The table below lists the lattice parameter a and maximum zone-centre phonon frequency without LO shift of 15 crystals of space group Pmmm that contain silicon, calculated with PET-OMat-S in UPET.

| crystal | a (Å) | max. phonon at Γ, no LO shift (cm⁻¹) |
|---|---|---|
| Ti2TaPtSi4 | 3.68 | 384.03 |
| ZrHfTi2Si4 | 3.75 | 361.34 |
| TiVSi2 | 3.48 | 424.11 |
| Hf2TiNbSi4 | 3.70 | 363.69 |
| HfTi2NbSi4 | 3.63 | 375.84 |
| TiTaSi2 | 3.56 | 388.55 |
| Co3RuSi8 | 3.84 | 360.40 |
| Pd3Pt3Si2 | 3.89 | 239.97 |
| Co3PtSi8 | 3.85 | 411.79 |
| NbV3Si4 | 3.36 | 442.12 |
| HfTiTa2Si4 | 3.62 | 381.91 |
| ZrTi2WSi4 | 3.57 | 383.05 |
| TiNbSi2 | 3.56 | 387.60 |
| Co2NiRuSi8 | 3.79 | 370.01 |
| Ti3MoSi4 | 3.50 | 400.15 |

The highest maximum zone-centre phonon frequency without LO shift in the table belongs to NbV3Si4 (442.12 cm⁻¹), and the lowest to Pd3Pt3Si2 (239.97 cm⁻¹). The lattice parameter a and the maximum zone-centre phonon frequency without LO shift broadly move in opposite directions. Crystals with a larger lattice parameter a mostly have a lower maximum zone-centre phonon frequency without LO shift. This does not hold for Co3PtSi8 and HfTi2NbSi4. Although the lattice parameter a of Co3PtSi8 is larger (3.85 Å compared with 3.63 Å), its maximum zone-centre phonon frequency without LO shift is higher (411.79 cm⁻¹ compared with 375.84 cm⁻¹). The 3 crystals that contain platinum have a mean maximum zone-centre phonon frequency without LO shift of 345.26 cm⁻¹, against 386.56 cm⁻¹ for the others.